Formation energy and mean nearest-neighbour distance computed for crystals that contain chlorine

7 crystals that contain chlorine were calculated with PET-OMAD-S in UPET. The table gives their formation energy and mean nearest-neighbour distance.

| crystal | structure | formation energy (eV/atom) | mean nearest-neighbour distance (Å) |
|---|---|---|---|
| Ba4ICl7 | Pm | −2.521 | 3.1162 |
| KCl | zinc blende | −1.872 | 3.0131 |
| SrPbCl4 | R-3m | −1.869 | 2.9901 |
| KLaAsCl | R3m | −1.462 | 3.0395 |
| Cs2CdPbBr3Cl3 | R-3m | −1.457 | 2.9201 |
| K2AgSbCl6 | Fm-3m | −1.244 | 2.8357 |
| ZnCdAsCl | P-6m2 | −0.241 | 2.6454 |

Crystals with a higher formation energy mostly have a smaller mean nearest-neighbour distance. KLaAsCl and KCl go against this: KLaAsCl has the higher formation energy (−1.462 eV/atom against −1.872 eV/atom), yet its mean nearest-neighbour distance is larger, 3.0395 Å against 3.0131 Å.